The table lists the work function, surface energy and density of states near the Fermi level of 6 films that contain hafnium, as calculated at the PBEsol level with GPAW.

| crystal | crystal structure | film | work function (eV) | surface energy (J/m²) | DOS within 0.2 eV of the Fermi level (states/eV per atom) |
|---|---|---|---|---|---|
| HfC(110) | rock salt | 9.8 Å | 3.60 | 3.916 | 0.3 |
| Hf4NiP(101) | P4/mcc | 6.0 Å | 3.67 | 2.094 | 1.0 |
| ZrHfCN(11-20) | R3m | 9.7 Å | 3.27 | 3.412 | 0.4 |
| Hf3TiN2(010) | Amm2 | 11.2 Å | 3.64 | 2.579 | 0.8 |
| HfTiN2(11-20) | P-6m2 | 6.1 Å | 3.82 | 2.901 | 0.7 |
| Hf4CN(100) | Cmmm | 7.5 Å | 3.68 | 2.629 | 0.8 |

A tendency is observed for the density of states near the Fermi level to be lower where the surface energy is higher. Of all entries, Hf4NiP(101) has the highest density of states near the Fermi level and HfC(110) the lowest, with 1.0 states/eV per atom and 0.3 states/eV per atom respectively. The mean density of states near the Fermi level is 0.5 states/eV per atom for the 3 crystals that contain carbon and 0.8 states/eV per atom for those that do not.